The table below collects the minimum direct gap and density for 7 crystals of space group R3. Every value comes from an optB88-vdW calculation carried out in CP2K.

<table>
<tr><th>crystal</th><th>minimum direct gap (eV)</th><th>density (g/cm³)</th></tr>
<tr><td>Al8AsP7</td><td>0.9</td><td>2.70</td></tr>
<tr><td>Hf3SeS5</td><td>1.6</td><td>6.35</td></tr>
<tr><td>BiSbBr6</td><td>2.3</td><td>4.76</td></tr>
<tr><td>Sc3GaO6</td><td>4.3</td><td>4.39</td></tr>
<tr><td>LuGaO3</td><td>2.9</td><td>7.96</td></tr>
<tr><td>Hf3Se5S</td><td>1.3</td><td>7.05</td></tr>
<tr><td>ScGaO3</td><td>3.6</td><td>4.76</td></tr>
</table>

No clear trend connects the minimum direct gap with the density here. Splitting the table into the 3 crystals that contain oxygen and all others gives mean minimum direct gaps of 3.6 eV and 1.5 eV, respectively. The minimum direct gap is largest for Sc3GaO6, with 4.3 eV, and smallest for Al8AsP7, with 0.9 eV.